Collected below are the defect formation energy, maximum shift of a host atom and outward shift of the neighbours of 9 point defects in crystals that contain indium, obtained from PBEsol calculations carried out with VASP 6.6.1.

| crystal | crystal structure | defect | defect formation energy (eV) | max. shift of a host atom (Å) | mean outward shift of neighbours (Å) |
|---|---|---|---|---|---|
| Sc5InN6 | P-3m1 | In-on-Sc antisite (site 3 of 3), cell of 36 atoms | 4.7 | 0.072 | 0.07 |
| In2SbAs | R3m | In-on-As antisite (site 1 of 2), cell of 32 atoms | 1.6 | 0.106 | 0.10 |
| YSc2InN4 | P2/m | Y vacancy, cell of 31 atoms | 8.9 | 0.121 | 0.11 |
| Na3In2Ag | Fd-3m | Na vacancy, cell of 23 atoms | 0.7 | 0.126 | -0.04 |
| Al2GaInN4 | Pm | In-on-Ga antisite, cell of 32 atoms | 1.7 | 0.160 | 0.15 |
| ScAl2In3N6 | Cm | In-on-Al antisite (site 2 of 2), cell of 36 atoms | 2.6 | 0.230 | 0.21 |
| Ga2In2SbP3 | Cmm2 | Ga-on-Sb antisite, cell of 32 atoms | 1.3 | 0.292 | -0.15 |
| Al4GaInN6 | P3m1 | Al vacancy (site 2 of 4), cell of 35 atoms | 9.4 | 0.332 | 0.23 |
| In2SbP | R3m | Sb vacancy (site 1 of 2), cell of 31 atoms | 1.6 | 0.668 | -0.44 |

Of the crystals listed, the Al vacancy in Al4GaInN6 has the highest defect formation energy, at 9.4 eV, and the Na vacancy in Na3In2Ag the lowest, at 0.7 eV. Where the defect formation energy is higher, the outward shift of the neighbours is usually larger too. Counter to this trend, the defect formation energy of the In-on-Sc antisite in Sc5InN6 (4.7 eV) is higher than that of the In-on-Ga antisite in Al2GaInN4 (1.7 eV), and yet the outward shift of the neighbours of the In-on-Sc antisite in Sc5InN6 (0.07 Å) is smaller than that of the In-on-Ga antisite in Al2GaInN4 (0.15 Å). Of the crystals listed, 5 contain nitrogen. Their mean defect formation energy is 5.5 eV, against 1.3 eV for the remainder. All defects considered here are neutral. Their energies are given for atoms exchanged with the pure elements.